Calculated elastic constant C12 and Poisson's ratio of elemental crystals

All entries in the table come from WC calculations in GPAW 26.7.0 and give the elastic constant C12 and Poisson's ratio of 9 elemental crystals.

| crystal | structure | C12 (GPa) | Poisson's ratio |
|---|---|---|---|
| Sn | diamond | 32 | 0.2796 |
| Ta | bcc | 169 | 0.3487 |
| Pd | fcc | 181 | 0.3720 |
| Ba | bcc | 8 | 0.2209 |
| Nb | bcc | 142 | 0.4277 |
| W | bcc | 211 | 0.2916 |
| Ru | fcc | 244 | 0.2503 |
| Si | diamond | 63 | 0.2314 |
| Rh | fcc | 202 | 0.2575 |

No clear trend connects Poisson's ratio with elastic constant C12 in this set. For the 3 crystals that have the fcc structure, the mean elastic constant C12 comes to 209 GPa. The other crystals average 104 GPa. Ba sits at the bottom of the elastic constant C12 range with 8 GPa, and Ru at the top with 244 GPa.